## Computed band gap and electron affinity for films with (100) faces

The table lists band gap and electron affinity for 10 films with (100) faces. We compute all values with PBE+D3 in SIESTA 5.4.2. We take structures that were relaxed beforehand with PBE, not with the method of these calculations.

| crystal | crystal structure | film | band gap (eV) | electron affinity (eV) |
|---|---|---|---|---|
| Al2GaP3(100) | I-4m2 | 5.8 Å | 0.453 | 4.930 |
| Ga2O3(100) | C2/m | 18.2 Å | 1.923 | 5.048 |
| ZnGeN2(100) | Pna2_1 | 5.5 Å | 1.591 | 3.831 |
| AlIn4P5(100) | Imm2 | 8.3 Å | 1.470 | 3.808 |
| ZnCd2Te3(100) | I-4m2 | 6.9 Å | 1.642 | 3.572 |
| Mg2SiSnN4(100) | I-4 | 4.7 Å | 0.737 | 3.524 |
| Zn4CdSe4S(100) | Imm2 | 8.2 Å | 2.047 | 3.847 |
| CaLaAlO4(100) | I4mm | 3.7 Å | 3.671 | 0.860 |
| GaIn2P3(100) | I-4m2 | 6.1 Å | 0.544 | 4.577 |
| AlGa4P5(100) | I-4 | 17.4 Å | 1.191 | 3.314 |

Comparing the band gap with the electron affinity across the table reveals no clear pattern. The band gap spans from 0.453 eV for Al2GaP3(100) to 3.671 eV for CaLaAlO4(100).